Calculated surface energy, minimum direct gap and electron affinity for films that contain oxygen

We look at 9 films that contain oxygen. Their surface energy, minimum direct gap and electron affinity were calculated with PBE. The code was CP2K 2026.2.

```
crystal        crystal structure    film  surface energy (J/m²)  minimum direct gap (eV)  electron affinity (eV)
BaCO3(11-20)                 R3m   5.4 Å                  0.455                     4.04                   1.271
Y2ScNbO7(010)                 Cm   9.6 Å                  1.172                     3.78                   1.850
HfO2(010)                 Pca2_1  10.1 Å                  1.933                     3.72                   3.457
ScNbO4(001)               I4_1/a  10.6 Å                  0.615                     3.39                   4.382
TiO2(100)                   Pbcn   6.9 Å                  1.092                     2.46                   5.338
SiGeN2O(010)                  Cc   8.5 Å                  1.704                     2.26                   4.439
LaCuO2(11-20)               R-3m   5.8 Å                  0.788                     1.88                   1.554
In2O3(0001)                 R-3c  12.3 Å                  1.096                     1.18                   5.242
WO3(100)                  P4/ncc  13.4 Å                  0.723                     1.02                   7.535
```

BaCO3(11-20) has the largest minimum direct gap, at 4.04 eV. WO3(100) has the smallest, at 1.02 eV. Crystals with a larger minimum direct gap mostly have a smaller electron affinity. Compare ScNbO4(001) with LaCuO2(11-20). ScNbO4(001) has the larger minimum direct gap: 3.39 eV against 1.88 eV. Its electron affinity is larger, though: 4.382 eV against 1.554 eV.